Using PBEsol in the unnamed code, we obtain the elastic constant C44 and maximum zone-centre phonon frequency without LO shift of 9 crystals of three elements. The table below lists the results.

| crystal | structure | C44 (GPa) | max. phonon at Γ, no LO shift (cm⁻¹) |
|---|---|---|---|
| Zr2SiN3 | P-3m1 | 160.35 | 656.8 |
| Sc5InN6 | P-3m1 | 126.70 | 639.1 |
| SnPb6Se7 | R-3m | 48.56 | 152.8 |
| Zn2TeSe | I-42d | 35.91 | 213.3 |
| Ti7VC4 | R3m | 56.37 | 739.4 |
| La6MgAl | P4/mmm | 25.23 | 187.8 |
| ZnGeSb2 | I-42d | 35.19 | 222.1 |
| Al2CoAg | Heusler | 81.02 | 291.1 |
| SrCuN | P6_3/mmc | 51.26 | 276.7 |

Zr2SiN3 has the highest elastic constant C44 in the table, 160.35 GPa, and La6MgAl has the lowest, 25.23 GPa. The elastic constant C44 and the maximum zone-centre phonon frequency without LO shift largely go together: a higher elastic constant C44 usually comes with a higher maximum zone-centre phonon frequency without LO shift. Sc5InN6 and Ti7VC4 go against this tendency: Sc5InN6 has the higher elastic constant C44 (126.70 GPa against 56.37 GPa), yet its maximum zone-centre phonon frequency without LO shift is lower (639.1 cm⁻¹ against 739.4 cm⁻¹). Likewise, SnPb6Se7 has a higher elastic constant C44 than ZnGeSb2 (48.56 GPa versus 35.19 GPa) and still has a maximum zone-centre phonon frequency without LO shift that is lower, with 152.8 cm⁻¹ against 222.1 cm⁻¹. The 3 crystals that contain nitrogen have a mean elastic constant C44 of 112.77 GPa, the others a mean of 47.05 GPa.